Crystals of space group P6_3/mmc, calculated elastic constant C33 and formation energy

For 7 crystals of space group P6_3/mmc we calculated the elastic constant C33 and formation energy with PET-OMat-S in UPET 0.3.1. The values are set out in the following table.

```
crystal  C33 (GPa)  formation energy (eV/atom)
TaN            677                     −1.0843
MgVN2          489                     −0.9966
ScReC2         482                     −0.3932
HfNb4C3        331                     −0.4546
Pt2Sn3         168                     −0.5138
Sc2BiP         131                     −1.0768
BaNiS3          81                     −0.9129
```

At the top of the range for formation energy is ScReC2, with −0.3932 eV/atom. At the bottom is TaN, with −1.0843 eV/atom. In this table there is no clear relationship between formation energy and elastic constant C33. TaN and Sc2BiP have nearly the same formation energy (−1.0843 eV/atom and −1.0768 eV/atom) but clearly different elastic constants C33 (677 GPa and 131 GPa).